Listed below are 7 crystals with the wurtzite structure with their band gaps, as obtained from LDA calculations in FLEUR. The geometries are those obtained from an earlier relaxation with PBE+D3(BJ). The column for the mean atomic mass is derived from the chemical formula of each crystal.

```
crystal  band gap (eV)  mean atomic mass (u)
GaN              1.849                 41.87
CuBr             0.336                 71.72
ZnSe             1.081                 72.18
CdS              0.918                 72.23
AgI              1.072                117.39
AuSe             0.000                137.97
BiSe             0.000                143.98
```

- A similar band gap does not imply a similar mean atomic mass, as seen for ZnSe (1.081 eV, 72.18 u) and AgI (1.072 eV, 117.39 u).
- In general, a larger band gap goes with a lower mean atomic mass in this table, although the relation does not hold for every pair.
- An exception to this tendency is AgI: its band gap is larger than that of CuBr (1.072 eV against 0.336 eV), yet its mean atomic mass is higher (117.39 u against 71.72 u).